# The maximum atomic spin moment and maximum gap near the Fermi level of point defects in crystals that contain nitrogen compared

The maximum atomic spin moment and maximum gap near the Fermi level of 10 point defects in crystals that contain nitrogen were calculated with LAK in VASP, and the results are collected in the following table. The calculations were done on structures relaxed beforehand with a separate method, PBE.

```
crystal     crystal structure                                      defect  max. spin moment of an atom (μB)  max. gap near the Fermi level (eV)
AlGa2In3N6               P3m1  In vacancy (site 1 of 3), cell of 35 atoms                              0.55                                0.26
Si2GeN4                P2_1/m            H interstitial, cell of 29 atoms                              0.18                                2.13
Si3N4                    P31c                   S-doped, cell of 28 atoms                              0.09                                4.70
AlGaInN3                   Cm                  Cd-doped, cell of 36 atoms                              0.21                                1.52
Si2N2O                 Cmc2_1                  As-doped, cell of 30 atoms                              0.39                                2.64
LiH2N                    Fddd                                    12.5% Si                              0.26                                1.69
Zr3Ge3N8                   R3                   C-doped, cell of 28 atoms                              0.45                                1.59
AlN               zinc blende                  Cd-doped, cell of 54 atoms                              0.14                                3.63
Ge2SiN4                   R3m  Si vacancy (4-fold site), cell of 27 atoms                              0.73                                0.91
ZnAl6SnN8                  Pm                   O-doped, cell of 32 atoms                              0.33                                1.12
```

The maximum gap near the Fermi level is largest for S-doped Si3N4, at 4.70 eV, and smallest for the In vacancy in AlGa2In3N6, at 0.26 eV. There is a general tendency for the maximum gap near the Fermi level to be smaller in crystals whose maximum atomic spin moment is larger, even if not every pair follows it. One exception is As-doped Si2N2O compared with Cd-doped AlGaInN3. Its maximum atomic spin moment of 0.39 μB exceeds the 0.21 μB of Cd-doped AlGaInN3, while its maximum gap near the Fermi level of 2.64 eV is larger than the 1.52 eV of Cd-doped AlGaInN3.